**Crystals that contain antimony: mean nearest-neighbour distance and density**

For 14 crystals that contain antimony we have calculated the mean nearest-neighbour distance and density with PET-OMat-S, and the runs were done in UPET. The results are tabulated below. The mean atomic mass is not a calculated result. It follows directly from the formula.

```
crystal                mean nearest-neighbour distance (Å)  mean atomic mass (u)  density (g/cm³)
CeAuSb2 (P4/nmm)                                    3.0556                   145            9.602
InAg2BiSb2 (R3m)                                    2.9676                   131            7.872
DyNiSb (half-Heusler)                               2.7480                   114            8.913
InPd2Sb (Pmn2_1)                                    2.7159                   112            9.322
YScSb4 (Amm2)                                       3.1204                   103            6.598
Al2GaTlSb4 (P-4m2)                                  2.7340                   102            5.250
In4SbAs3 (Amm2)                                     2.7041                   101            5.332
MnPd2Sb (Heusler)                                   2.8003                    97            9.566
Al2In2Sb3As (Imm2)                                  2.7760                    90            5.777
Sc2Sb (P4/nmm)                                      2.9711                    71            5.003
Al2Ga3Sb3N2 (Cm)                                    2.1930                    66            5.314
VSn2SbO6 (Amm2)                                     1.9249                    51            4.670
Na2BiSbO6 (R3)                                      2.1089                    47            5.458
MnSnSb2O8 (C2/m)                                    1.9287                    45            5.070
```

The largest mean nearest-neighbour distance in the table belongs to YScSb4 (3.1204 Å), and the smallest to VSn2SbO6 (1.9249 Å). Mean nearest-neighbour distance and mean atomic mass broadly go together here: a larger mean nearest-neighbour distance usually comes with a higher mean atomic mass. Compare Sc2Sb and InPd2Sb. Although Sc2Sb has the larger mean nearest-neighbour distance (2.9711 Å, with 2.7159 Å for InPd2Sb), its mean atomic mass is lower, at 71 u against 112 u. Although the mean nearest-neighbour distance of InAg2BiSb2 (2.9676 Å) is close to that of Sc2Sb (2.9711 Å), the mean atomic mass is quite different, 131 u for InAg2BiSb2 and 71 u for Sc2Sb.